Calculated substitution energy and gap between filled and empty levels of selenium-doped crystals

For 10 selenium-doped crystals, the table gives substitution energy and gap between filled and empty levels as calculated with r2SCAN in VASP.

\begin{tabular}{lrrrr}
\hline
crystal & crystal structure & defect & substitution energy (eV) & gap between filled and empty levels (eV) \\
\hline
SrSiO3 & cubic perovskite & Se-doped, cell of 40 atoms & 7.189 & 2.8 \\
BeTe & zinc blende & Se-doped, cell of 32 atoms & -0.716 & 2.4 \\
AlAgO2 & R-3m & Se-doped, cell of 52 atoms & 5.447 & 1.7 \\
HgTe & P3\_221 & Se-doped, cell of 24 atoms & -0.112 & 1.0 \\
CuAgS & Pnma & Se-doped, cell of 24 atoms & 0.219 & 0.7 \\
Al3GaIn2N6 & P3m1 & Se-doped, cell of 36 atoms & 2.425 & 0.0 \\
LiNbO3 & R3c & Se-doped, cell of 40 atoms & 7.746 & 0.0 \\
Th2BrN2Cl & P2\_1/m & Se-doped, cell of 24 atoms & 2.242 & 0.0 \\
InP & zinc blende & Se-doped, cell of 32 atoms & 3.764 & 0.0 \\
GaIn3As2P2 & R3m & Se-doped, cell of 32 atoms & 0.300 & 0.0 \\
\hline
\end{tabular}

The substitution energy does not follow the gap between filled and empty levels in any clear way across these crystals. Neutral defects only: the energies assume that atoms are exchanged with the pure elements.